# Crystals of four elements: maximum zone-centre phonon frequency without LO shift, formation energy and mean nearest-neighbour distance

This table holds calculated maximum zone-centre phonon frequency without LO shift, formation energy and mean nearest-neighbour distance for 9 crystals of four elements. The calculations used LDA as implemented in the unnamed code.

```json
[
  {"crystal": "YBiTeO2 (I4mm)", "max. phonon at Γ, no LO shift (cm⁻¹)": 476.69, "formation energy (eV/atom)": -2.1585, "mean nearest-neighbour distance (Å)": 2.46},
  {"crystal": "Sr2HfSnO6 (I4/m)", "max. phonon at Γ, no LO shift (cm⁻¹)": 809.94, "formation energy (eV/atom)": -3.1560, "mean nearest-neighbour distance (Å)": 2.14},
  {"crystal": "YNbPb2O6 (Fm-3m)", "max. phonon at Γ, no LO shift (cm⁻¹)": 861.60, "formation energy (eV/atom)": -2.5195, "mean nearest-neighbour distance (Å)": 2.17},
  {"crystal": "AlGaBiAs (R3m)", "max. phonon at Γ, no LO shift (cm⁻¹)": 348.42, "formation energy (eV/atom)": -0.0658, "mean nearest-neighbour distance (Å)": 2.51},
  {"crystal": "NbPtSe2S2 (P2/m)", "max. phonon at Γ, no LO shift (cm⁻¹)": 318.03, "formation energy (eV/atom)": -0.5907, "mean nearest-neighbour distance (Å)": 2.45},
  {"crystal": "YSc2Ga2N5 (Imm2)", "max. phonon at Γ, no LO shift (cm⁻¹)": 682.99, "formation energy (eV/atom)": -1.3234, "mean nearest-neighbour distance (Å)": 2.15},
  {"crystal": "GaCuTeSe (I2_12_12_1)", "max. phonon at Γ, no LO shift (cm⁻¹)": 227.62, "formation energy (eV/atom)": -0.3194, "mean nearest-neighbour distance (Å)": 2.42},
  {"crystal": "NaLaZr2O6 (Cm)", "max. phonon at Γ, no LO shift (cm⁻¹)": 778.46, "formation energy (eV/atom)": -3.4696, "mean nearest-neighbour distance (Å)": 2.11},
  {"crystal": "La2AlRuO6 (Fm-3m)", "max. phonon at Γ, no LO shift (cm⁻¹)": 841.63, "formation energy (eV/atom)": -3.0249, "mean nearest-neighbour distance (Å)": 2.02}
]
```

A higher maximum zone-centre phonon frequency without LO shift mostly goes with a lower formation energy in this table. Compare YNbPb2O6 and NaLaZr2O6: maximum zone-centre phonon frequency without LO shift 861.60 cm⁻¹ against 778.46 cm⁻¹, formation energy -2.5195 eV/atom against -3.4696 eV/atom. Despite the higher maximum zone-centre phonon frequency without LO shift, YNbPb2O6 has the higher formation energy.